The volume per atom and density of crystals of space group P2_13

The table below lists the volume per atom and density of 7 crystals of space group P2_13, all of which were calculated with AM05 in SIESTA.

```
crystal  volume per atom (Å³)  density (g/cm³)
CoSi                   10.528              6.9
PdBiSe                 22.635              9.6
RuSi                   12.866              8.3
OsSi                   13.260             13.7
NiSi                   11.113              6.5
PtBiSe                 22.798             11.7
NiBiSe                 19.819              9.7
```

In most cases, the crystals with a higher density are also the ones whose volume per atom is larger, so the two properties tend to rise together. An example that breaks the trend is OsSi, whose density of 13.7 g/cm³ is higher than the 9.6 g/cm³ of PdBiSe, but whose volume per atom of 13.260 Å³ is smaller than the 22.635 Å³ of PdBiSe. Density can be calculated by dividing the mean atomic mass by the volume per atom. If the mass is given in u and the volume in Å³, a factor of 1.6605 converts the quotient to g/cm³. Among the 3 crystals that contain selenium, the volume per atom averages 21.751 Å³, whereas the other crystals average 11.942 Å³.